**Calculated density, density of states near the Fermi level and volume per atom of crystals that contain tungsten**

For 14 crystals that contain tungsten we collect here the density, density of states near the Fermi level and volume per atom, obtained from calculations with optB86b-vdW in VASP.

```json
[
  {"crystal": "KWO3", "structure": "cubic perovskite", "density (g/cm³)": 7.3, "DOS within 0.2 eV of the Fermi level (states/eV per atom)": 0.21, "volume per atom (Å³)": 12.3},
  {"crystal": "LiWO3", "structure": "cubic perovskite", "density (g/cm³)": 6.8, "DOS within 0.2 eV of the Fermi level (states/eV per atom)": 0.20, "volume per atom (Å³)": 11.7},
  {"crystal": "Al5RhW2", "structure": "P4/mmm", "density (g/cm³)": 8.4, "DOS within 0.2 eV of the Fermi level (states/eV per atom)": 0.65, "volume per atom (Å³)": 14.9},
  {"crystal": "ZrVW", "structure": "Imma", "density (g/cm³)": 10.4, "DOS within 0.2 eV of the Fermi level (states/eV per atom)": 1.18, "volume per atom (Å³)": 17.3},
  {"crystal": "ZrTaW", "structure": "Imma", "density (g/cm³)": 13.2, "DOS within 0.2 eV of the Fermi level (states/eV per atom)": 1.11, "volume per atom (Å³)": 19.2},
  {"crystal": "RbWAs2F", "structure": "P4/mmm", "density (g/cm³)": 6.8, "DOS within 0.2 eV of the Fermi level (states/eV per atom)": 0.57, "volume per atom (Å³)": 21.5},
  {"crystal": "NbWSe4", "structure": "P-6m2", "density (g/cm³)": 7.7, "DOS within 0.2 eV of the Fermi level (states/eV per atom)": 0.47, "volume per atom (Å³)": 21.3},
  {"crystal": "TaWTeSe3", "structure": "P3m1", "density (g/cm³)": 9.0, "DOS within 0.2 eV of the Fermi level (states/eV per atom)": 0.60, "volume per atom (Å³)": 22.5},
  {"crystal": "RbWP2F", "structure": "P4/mmm", "density (g/cm³)": 5.8, "DOS within 0.2 eV of the Fermi level (states/eV per atom)": 0.56, "volume per atom (Å³)": 20.0},
  {"crystal": "RbWN2F", "structure": "P4/mmm", "density (g/cm³)": 7.6, "DOS within 0.2 eV of the Fermi level (states/eV per atom)": 0.33, "volume per atom (Å³)": 13.8},
  {"crystal": "W2C", "structure": "P-31m", "density (g/cm³)": 16.8, "DOS within 0.2 eV of the Fermi level (states/eV per atom)": 0.58, "volume per atom (Å³)": 12.5},
  {"crystal": "AlW", "structure": "Cmme", "density (g/cm³)": 11.1, "DOS within 0.2 eV of the Fermi level (states/eV per atom)": 0.59, "volume per atom (Å³)": 15.7},
  {"crystal": "AgIrW2", "structure": "Pmm2", "density (g/cm³)": 18.0, "DOS within 0.2 eV of the Fermi level (states/eV per atom)": 0.66, "volume per atom (Å³)": 15.4},
  {"crystal": "WMoSi4", "structure": "P4/mmm", "density (g/cm³)": 8.0, "DOS within 0.2 eV of the Fermi level (states/eV per atom)": 0.09, "volume per atom (Å³)": 13.6}
]
```

There is a general tendency for the density to be higher where the density of states near the Fermi level is higher. The tendency breaks down for RbWP2F and WMoSi4: RbWP2F has the higher density of states near the Fermi level of the two (0.56 states/eV per atom against 0.09 states/eV per atom), yet its density (5.8 g/cm³) is lower than that of WMoSi4 (8.0 g/cm³). The density of states near the Fermi level spans a range from 0.09 states/eV per atom for WMoSi4 to 1.18 states/eV per atom for ZrVW. A clear group trend appears in RbWN2F 0.33 states/eV per atom, RbWP2F 0.56 states/eV per atom, RbWAs2F 0.57 states/eV per atom, where the density of states near the Fermi level increases step by step as one element moves down its group. With a density of states near the Fermi level of 0.57 states/eV per atom for RbWAs2F and 0.58 states/eV per atom for W2C, the two crystals are close in this respect, but their density values of 6.8 g/cm³ and 16.8 g/cm³ are clearly apart.